# Calculated elastic constant C11, mean nearest-neighbour distance and bulk modulus of crystals that contain nitrogen

For 11 crystals that contain nitrogen, the elastic constant C11, mean nearest-neighbour distance and bulk modulus were calculated in UPET at the PET-OMat-S level and are listed in the table. Only the mean atomic mass is not a calculated value. It is derived from the formula.

```
crystal,structure,C11 (GPa),mean atomic mass (u),mean nearest-neighbour distance (Å),bulk modulus (GPa)
ZnGeN2,R3m,265.7,41.51,1.89,141.9
LiCdN,half-Heusler,194.3,44.45,2.33,105.8
ScInN2,R-3m,342.0,46.95,2.29,176.3
ScInN2,P-4m2,214.3,46.95,2.13,125.5
ZrMoN2,P312,378.7,53.80,2.23,267.5
Ga3As2N,P3m1,113.2,62.17,2.23,72.0
Zr3Hf2N5,I4/mmm,408.7,70.07,2.26,243.5
Zr2Hf2CN3,R-3m,422.8,74.18,2.27,231.9
TaNbCN,P4/mmm,456.4,74.97,2.23,304.5
Zr2Hf3CN4,R3m,428.0,78.60,2.28,241.7
Ta2MoN3,P-6,471.3,83.31,2.07,306.4
```

There is a general tendency for the bulk modulus to be higher in crystals where the elastic constant C11 is higher. An exception appears with Zr2Hf2CN3, whose elastic constant C11 of 422.8 GPa exceeds that of ZrMoN2 (378.7 GPa). Its bulk modulus, 231.9 GPa, is nevertheless lower than that of ZrMoN2, 267.5 GPa. Averaged over the 3 crystals that contain carbon, the bulk modulus is 259.4 GPa. For the rest it is 179.9 GPa.